### Calculated bulk modulus, Young's modulus and volume per atom of crystals that contain molybdenum

The table lists bulk modulus, Young's modulus and volume per atom for 6 crystals that contain molybdenum, calculated with LDA in GPAW.

```json
[
  {"crystal": "CaMoS4", "structure": "I4_1/a", "bulk modulus (GPa)": 49.8, "Young's modulus (GPa)": 38.4, "volume per atom (Å³)": 22.2},
  {"crystal": "Nb2WMo", "structure": "P2/m", "bulk modulus (GPa)": 251.6, "Young's modulus (GPa)": 239.2, "volume per atom (Å³)": 16.0},
  {"crystal": "TaMoC2", "structure": "P-3m1", "bulk modulus (GPa)": 348.4, "Young's modulus (GPa)": 520.6, "volume per atom (Å³)": 10.6},
  {"crystal": "Mo6SiGe", "structure": "Pm-3", "bulk modulus (GPa)": 271.6, "Young's modulus (GPa)": 350.2, "volume per atom (Å³)": 14.2},
  {"crystal": "TaMoC2", "structure": "P-6m2", "bulk modulus (GPa)": 337.1, "Young's modulus (GPa)": 484.5, "volume per atom (Å³)": 10.5},
  {"crystal": "WMoTe4", "structure": "P-6m2", "bulk modulus (GPa)": 46.0, "Young's modulus (GPa)": 90.7, "volume per atom (Å³)": 23.8}
]
```

A larger volume per atom mostly goes with a lower bulk modulus. One case against the tendency is TaMoC2 (P-3m1) versus TaMoC2 (P-6m2): volume per atom 10.6 Å³ against 10.5 Å³, but bulk modulus 348.4 GPa against 337.1 GPa, so the bulk modulus of TaMoC2 (P-3m1) is higher. With 23.8 Å³, WMoTe4 tops the table in volume per atom. At the bottom is TaMoC2 (P-6m2), with 10.5 Å³.